# Change in volume per atom, substitution energy and distance to the site's neighbours of point defects in crystals that contain molybdenum: Calculated Values

For 9 point defects in crystals that contain molybdenum, the change in volume per atom, substitution energy and distance to the site's neighbours were calculated with r2SCAN using VASP, and the table gives the results.

| crystal | crystal structure | defect | change in volume (%) | substitution energy (eV) | mean distance to neighbours (Å) |
|---|---|---|---|---|---|
| WMoO6 | P4/nmm | Nb-doped, cell of 32 atoms | 1.10 | −0.91 | 1.923 |
| Mo | bcc | Re-doped, cell of 32 atoms | −0.21 | 0.02 | 2.727 |
| MoSi2 | P6_222 | Sb-doped, cell of 27 atoms | 3.01 | 3.11 | 2.722 |
| MoSiAs | P4/nmm | Ge-doped, cell of 24 atoms | 0.66 | 0.55 | 2.572 |
| MoSn3S8 | R-3m | Al-doped, cell of 24 atoms | −2.43 | −1.43 | 2.456 |
| TiMoC2 | R-3m | Nb-doped, cell of 28 atoms | 0.75 | −1.29 | 2.192 |
| Mo3Ge | Pm-3n | Sb-doped, cell of 32 atoms | 1.25 | 1.13 | 2.825 |
| MoSi3C4 | P3m1 | Al-doped, cell of 32 atoms | 0.91 | 0.79 | 1.986 |
| ZrMo2 | cubic Laves | Ta-doped, cell of 24 atoms | −0.85 | 0.50 | 3.159 |

Crystals with a higher substitution energy mostly have a larger change in volume per atom as well. Ge-doped MoSiAs and Nb-doped WMoO6 run against this tendency: Ge-doped MoSiAs has the higher substitution energy (0.55 eV against −0.91 eV), yet its change in volume per atom is smaller, 0.66 % against 1.10 %. The change in volume per atom ranges from −2.43 % for Al-doped MoSn3S8 to 3.01 % for Sb-doped MoSi2.

The defects are neutral. Their energies refer to atoms exchanged with the pure elements.